**Gallium-doped crystals that contain silicon: substitution energy and change in volume per atom**

In the table, 10 gallium-doped crystals that contain silicon are given with their substitution energy and change in volume per atom, which were obtained from SevenNet-l3i5 calculations in SevenNet 0.13.0.

```
crystal     crystal structure                                                                defect  substitution energy (eV)  change in volume (%)
SiO2                     C2/c                                            Ga-doped, cell of 24 atoms                       5.3                 4.960
ZrHfSi2O8               I-4m2                                            Ga-doped, cell of 36 atoms                       5.5                 2.109
SiC                  wurtzite                                            Ga-doped, cell of 36 atoms                       1.5                 1.077
Si5GeSnC5                P3m1                                            Ga-doped, cell of 48 atoms                       1.2                 0.907
ZrHfSi2                  Amm2                                            Ga-doped, cell of 24 atoms                       0.4                 0.813
CoNi3Si8                 Pmmm                                            Ga-doped, cell of 24 atoms                      -0.1                 0.718
Si7Ge5                   P3m1                                            Ga-doped, cell of 36 atoms                       0.1                 0.701
Cu2HgSiSe4                I-4                                            Ga-doped, cell of 32 atoms                      -0.5                 0.629
TiTaSi4                  F222                                            Ga-doped, cell of 36 atoms                       0.4                 0.539
SiGe2                    P3m1  Ga-doped, +4.5% biaxial strain in the (0001) plane, cell of 24 atoms                      -0.1                 0.301
```

The highest substitution energy in the table is found for Ga-doped ZrHfSi2O8 (5.5 eV), the lowest for Ga-doped Cu2HgSiSe4 (-0.5 eV). Crystals with a higher substitution energy tend to have a larger change in volume per atom as well. An exception is found for Ga-doped TiTaSi4 and Ga-doped CoNi3Si8: the substitution energy of Ga-doped TiTaSi4 is higher (0.4 eV against -0.1 eV), yet its change in volume per atom is smaller (0.539 % against 0.718 %).

Only neutral defects are considered, and atoms are taken to be exchanged with the pure elements in the energies given.